Below are the density of states near the Fermi level and work function of 18 films that contain aluminium. All values were calculated with LDA in SIESTA. Structural relaxation had been done separately, with PBE.

```
crystal          crystal structure                    film  DOS within 0.2 eV of the Fermi level (states/eV per atom)  work function (eV)
AlNiCu(100)                   Imm2                   6.8 Å                                                      0.576                 4.2
Mn3Al3Ir2(0001)                  –  8 Å, Al at the surface                                                      0.955                 4.7
TiNbAlC(11-20)               P-6m2                   7.7 Å                                                      0.590                 3.4
Li9Al4(100)                    P-1                   4.3 Å                                                      0.423                 2.6
AlNi(110)                CsCl type                   8.2 Å                                                      0.501                 4.8
TiAlNiRu(110)                 P4mm                   8.7 Å                                                      0.496                 4.5
Al2CoNi(100)                  P2_1                  13.8 Å                                                      0.690                 4.6
TaAl2Ni(100)                 I-4m2                   5.7 Å                                                      0.742                 4.2
MgAl(10-10)                   R-3m                   5.3 Å                                                      0.423                 3.7
AlCu3(001)                    Pmmn                  13.7 Å                                                      0.291                 4.6
Al2WMoSi2(100)                   –  8 Å, Al at the surface                                                      0.785                 3.2
AlRh(110)                CsCl type                   8.5 Å                                                      0.428                 4.9
Al6CoIr5(010)                 Cmmm                  12.7 Å                                                      0.336                 5.1
Al7Cu(11-20)                  R-3m                   5.7 Å                                                      0.454                 4.1
AlCu(11-20)                   R-3m                   8.3 Å                                                      0.433                 4.5
MnAlAu2(110)               Heusler                   9.0 Å                                                      0.489                 4.9
Li3Al2(0001)                  R-3m                   9.4 Å                                                      0.444                 4.0
Mn2AlAs(100)                  P2_1                  14.1 Å                                                      0.793                 4.3
```

The density of states near the Fermi level ranged from 0.291 states/eV per atom for AlCu3(001) to 0.955 states/eV per atom for Mn3Al3Ir2(0001). In this set, the work function did not follow the density of states near the Fermi level in any recognisable pattern. A close match in density of states near the Fermi level between MgAl(10-10) and AlRh(110), 0.423 states/eV per atom and 0.428 states/eV per atom, did not carry over to the work function, which was 3.7 eV and 4.9 eV. The mean density of states near the Fermi level was 0.746 states/eV per atom for the 3 crystals that contain manganese, against 0.507 states/eV per atom for the rest.